**Computed mean nearest-neighbour distance and effective electron mass in crystals that contain lead**

This table holds 9 crystals that contain lead. The mean nearest-neighbour distance and effective electron mass shown for each were calculated with LAK in VASP 6.6.1.

| crystal | structure | mean nearest-neighbour distance (Å) | electron mass (mₑ) |
|---|---|---|---|
| TlPbI3 | Cmcm | 3.341 | 0.4 |
| CsPbBr3 | cubic perovskite | 3.234 | 0.2 |
| CsRbPb2Br6 | P4/mmm | 3.228 | 0.3 |
| Cs4SnPb3Br12 | Im-3m | 3.214 | 0.2 |
| PbF2 | P4_12_12 | 2.356 | 0.7 |
| ZrPb2O4 | I4/mmm | 2.190 | 0.4 |
| SrPt2PbO6 | P-6m2 | 2.189 | 0.8 |
| CaHf2PbO6 | Pmm2 | 2.113 | 0.9 |
| HfTiPb2O6 | Imm2 | 2.054 | 1.1 |

The mean nearest-neighbour distance ranges from 2.054 Å for HfTiPb2O6 up to 3.341 Å for TlPbI3. A larger effective electron mass tends to come with a smaller mean nearest-neighbour distance here, although the pattern is not strict. There are exceptions, such as TlPbI3 and Cs4SnPb3Br12: TlPbI3 has the larger effective electron mass (0.4 mₑ against 0.2 mₑ), yet its mean nearest-neighbour distance is larger (3.341 Å against 3.214 Å). Whether all of these crystals can be made is not something these calculations show. Some of them exist only on paper.